The volume per atom and minimum direct gap of crystals of three elements

This table holds calculated values of the volume per atom and minimum direct gap for 12 crystals of three elements, obtained with PBEsol in SIESTA 5.4.2.

```
crystal,structure,volume per atom (Å³),minimum direct gap (eV)
W3MoO12,Amm2,13.952,0.202
Pb3Te2S,I4/mmm,31.414,0.274
CaAg2S2,P-3m1,20.084,0.921
Zn3CdSe4,Pmm2,24.222,1.067
TaAgO3,cubic perovskite,12.264,2.082
ScVO4,I4_1/a,10.308,2.335
Ba2SnO4,I4/mmm,16.489,2.770
Al3InO6,C2/m,10.846,3.138
Mg3ZnO4,Cmmm,9.551,3.323
Cs3BrCl2,P-3m1,42.716,4.673
ZrSi2O6,C222,17.167,5.389
Cs3AlF6,Fm-3m,19.453,6.555
```

Comparing the volume per atom with the minimum direct gap, we see no consistent pattern in this table.